For 10 crystals of space group P4/mmm that contain oxygen, the elastic constant C13, density, transverse speed of sound and mean nearest-neighbour distance given below were calculated with MACE-MPA-0 using MACE 0.3.16.

```
crystal	C13 (GPa)	density (g/cm³)	transverse speed of sound (km/s)	mean nearest-neighbour distance (Å)
ZnCdCu2O4	136.28	7.1	2.307	2.21
LaHf2AgO6	127.83	8.4	3.008	2.21
Mg2ZnCuO4	125.62	5.1	3.908	2.12
LiTi2BiO6	117.00	5.7	3.593	2.09
YScAl2O6	116.51	4.8	4.941	1.98
TiTaPb2O6	104.73	9.2	2.757	2.15
ZrAl2PbO6	103.17	7.1	3.969	2.01
Sr2NbAlO6	95.06	5.2	4.332	2.11
BaTiSO2	47.56	5.0	3.503	2.30
EuZrSO2	30.16	5.7	2.859	2.36
```

The transverse speed of sound ranges from 2.307 km/s for ZnCdCu2O4 to 4.941 km/s for YScAl2O6. A larger mean nearest-neighbour distance tends to go with a lower transverse speed of sound in this table.

The tendency does not hold for BaTiSO2 and TiTaPb2O6. Although BaTiSO2 has the larger mean nearest-neighbour distance, 2.30 Å compared with 2.15 Å, its transverse speed of sound of 3.503 km/s is higher than the 2.757 km/s of TiTaPb2O6. A second case of this kind involves EuZrSO2 and ZnCdCu2O4. Here EuZrSO2 has the larger mean nearest-neighbour distance (2.36 Å versus 2.21 Å), and still the transverse speed of sound of EuZrSO2, 2.859 km/s, is higher than that of ZnCdCu2O4, 2.307 km/s. Of the crystals listed, 3 contain aluminium. Their mean transverse speed of sound is 4.414 km/s, compared with 3.134 km/s for the others.